## Computed density of states near the Fermi level, work function and surface energy for films with (010) faces that contain silicon

For 10 films with (010) faces that contain silicon I have computed the density of states near the Fermi level, work function and surface energy with PBE, using VASP 6.6.1. The results are collected in the table below.

| crystal | crystal structure | film | DOS within 0.2 eV of the Fermi level (states/eV per atom) | work function (eV) | surface energy (J/m²) |
|---|---|---|---|---|---|
| CoAgSi2(010) | Pmn2_1 | 19.5 Å | 0.6 | 5.0 | 0.99 |
| HfPtSi2(010) | Pmc2_1 | 13.6 Å | 0.6 | 3.4 | 2.42 |
| WSiGe(010) | Cmmm | 12.1 Å | 0.5 | 4.3 | 1.72 |
| CoPdSi2(010) | P2_1/m | 6.6 Å | 0.6 | 4.7 | 1.74 |
| WMoSi2Ge2(010) | Cmmm | 16.2 Å | 0.4 | 4.3 | 1.65 |
| ZrWSi2(010) | Pmc2_1 | 20.0 Å | 0.7 | 3.5 | 1.93 |
| Ni3PdSi4(010) | P2_1/m | 8.5 Å | 0.4 | 4.7 | 1.64 |
| Si2GeC(010) | Cm | 5.2 Å | 0.4 | 5.0 | 1.12 |
| PdPtSi2(010) | Pmc2_1 | 18.2 Å | 0.4 | 4.8 | 1.89 |
| TiWSi2(010) | P-6m2 | 7.4 Å | 0.8 | 3.9 | 2.07 |

The surface energy ranges from 0.99 J/m² for CoAgSi2(010) to 2.42 J/m² for HfPtSi2(010). By and large, surface energy and work function run against each other in this table. Consider PdPtSi2(010) and WMoSi2Ge2(010). The surface energy is 1.89 J/m² for PdPtSi2(010) and 1.65 J/m² for WMoSi2Ge2(010), so PdPtSi2(010) has the higher surface energy. Its work function, however, is larger: 4.8 eV, as against 4.3 eV.